Crystals that contain chlorine, densities of states near the Fermi level

Table of densities of states near the Fermi level, calculated with LDA in Quantum ESPRESSO, covering 8 crystals that contain chlorine. The crystal structures used here come from relaxations done with PBE. Mean atomic mass comes straight from the formula, not from the calculations.

| crystal | structure | mean atomic mass (u) | DOS within 0.2 eV of the Fermi level (states/eV per atom) |
|---|---|---|---|
| Rb2WCl6 | Fm-3m | 63.05 | 1.29 |
| Y2Ni3PCl | R3m | 60.05 | 0.51 |
| CsCuCl3 | P6_3/mmc | 60.56 | 0.89 |
| Y2Ni3SbCl | R3m | 73.01 | 0.69 |
| Y2Ni3AsCl | R3m | 66.32 | 0.60 |
| NiAgAsCl | R3m | 69.23 | 0.62 |
| CdNiPCl | I-4m2 | 59.38 | 0.64 |
| MgNiPCl | I-4m2 | 37.36 | 0.71 |

In this table the density of states near the Fermi level and the mean atomic mass show no clear relation. The density of states near the Fermi level goes up steadily as one element is swapped for the next down its group (Y2Ni3PCl 0.51 states/eV per atom, Y2Ni3AsCl 0.60 states/eV per atom, Y2Ni3SbCl 0.69 states/eV per atom).